## A computational survey of surface energy, mean nearest-neighbour distance and work function in films that contain cobalt

Using r2SCAN+rVV10 within the unnamed code, we calculated the surface energy, mean nearest-neighbour distance and work function of 9 films that contain cobalt. The results are collected in the table.

| crystal | crystal structure | film | surface energy (J/m²) | mean nearest-neighbour distance (Å) | work function (eV) |
|---|---|---|---|---|---|
| CoSn2(101) | I4/mcm | 10.2 Å | 1.02 | 2.602 | 4.5 |
| ThCoSi3(100) | I4mm | 10.3 Å | 1.63 | 2.398 | 4.1 |
| CoAuSi2(100) | Pmn2_1 | 7.0 Å | 1.68 | 2.270 | 4.9 |
| CoPtSi4(11-20) | R-3m | 3.9 Å | 1.71 | 2.317 | 4.8 |
| Al4CoIr2(0001) | R-3m | 13.3 Å | 1.84 | 2.481 | 4.6 |
| CoNi2Si6(100) | Immm | 5.7 Å | 1.94 | 2.292 | 5.1 |
| Co2NiSi6(11-20) | P-3m1 | 7.5 Å | 2.06 | 2.289 | 5.1 |
| CeCo2Si2(100) | I4/mmm | 5.8 Å | 2.36 | 2.367 | 4.1 |
| VCoCu(010) | Imm2 | 10.5 Å | 3.37 | 2.436 | 4.6 |

With some exceptions, the crystals with a larger mean nearest-neighbour distance show a smaller work function. One departure from the trend concerns Al4CoIr2(0001) and CeCo2Si2(100): the mean nearest-neighbour distance of Al4CoIr2(0001) is larger (2.481 Å versus 2.367 Å), yet its work function (4.6 eV) is larger than that of CeCo2Si2(100) (4.1 eV).